We start with 14 crystals of space group C2 that contain oxygen. Their mean nearest-neighbour distance, formation energy and density were calculated with MACE-MPA-0 in MACE, and the table shows the results. The mean atomic mass in the table is not a calculated result. It follows directly from the chemical formula.

| crystal | mean atomic mass (u) | mean nearest-neighbour distance (Å) | formation energy (eV/atom) | density (g/cm³) |
|---|---|---|---|---|
| BaCa3Pd2O6 | 47.2 | 2.1496 | −2.14 | 5.222 |
| Ti2SiO6 | 24.4 | 1.7183 | −3.09 | 2.344 |
| Na4SiCO6 | 19.0 | 1.7421 | −2.02 | 2.372 |
| TiGeO4 | 30.7 | 1.7730 | −2.48 | 2.463 |
| TiSi2CO8 | 20.3 | 1.5530 | −2.44 | 2.642 |
| LiAl4Cu3O8 | 27.1 | 1.8173 | −2.23 | 3.825 |
| GeSnO4 | 42.6 | 1.8064 | −1.63 | 3.509 |
| SiGe2SnO8 | 35.0 | 1.7262 | −2.01 | 3.435 |
| ZrTi2O6 | 31.4 | 1.8443 | −3.19 | 2.482 |
| CdSi2PbO7 | 44.3 | 1.7470 | −2.10 | 5.620 |
| Si4Ge3CO16 | 24.9 | 1.5992 | −2.25 | 2.917 |
| Au2SbAsO8 | 59.9 | 1.8623 | −0.85 | 5.540 |
| HfSiSn2O8 | 47.7 | 1.8186 | −2.32 | 3.603 |
| Cu5Ag3O4 | 58.8 | 1.9178 | −0.39 | 6.441 |

The mean nearest-neighbour distance ranges from 1.5530 Å for TiSi2CO8 up to 2.1496 Å for BaCa3Pd2O6. A higher mean atomic mass and a larger mean nearest-neighbour distance tend to go together in these crystals, even if not every crystal fits the pattern. One exception is worth pointing out: SiGe2SnO8 has a higher mean atomic mass than LiAl4Cu3O8 (35.0 u against 27.1 u), but its mean nearest-neighbour distance is smaller, 1.7262 Å compared with 1.8173 Å.